Net spin moments per atom of crystals that contain chromium

For 13 crystals that contain chromium, the net spin moments per atom below were calculated with LDA in Quantum ESPRESSO. Crystal structures come from a prior relaxation with PBE. Mean atomic masses are taken from the formula and were not calculated.

\begin{tabular}{lrrr}
\hline
crystal & structure & mean atomic mass (u) & net moment per atom (μB) \\
\hline
CrSb2 & Pnn2 & 98.5 & 0.000 \\
Ti4CrC5 & R-3m & 30.4 & 0.015 \\
Ba3Cr2O8 & R-3m & 49.5 & 0.154 \\
CrMoB4 & P6/mmm & 31.9 & 0.249 \\
K2NaCrF6 & Fm-3m & 26.7 & 0.300 \\
CrCuGe2O6 & R3 & 35.7 & 0.300 \\
Ti2CrN3 & Immm & 31.6 & 0.314 \\
CrMoC2 & R-3m & 43.0 & 0.368 \\
CrMoC2 & P4/mmm & 43.0 & 0.388 \\
LaCrSb3 & Pbcm & 111.2 & 0.431 \\
TiCrN2 & P4/mmm & 32.0 & 0.593 \\
Cr3Fe3Ge2 & P-6m2 & 58.6 & 0.646 \\
CrO2 & P4\_2/mnm & 28.0 & 0.667 \\
\hline
\end{tabular}

There is no evident relation between net spin moment per atom and mean atomic mass in these data.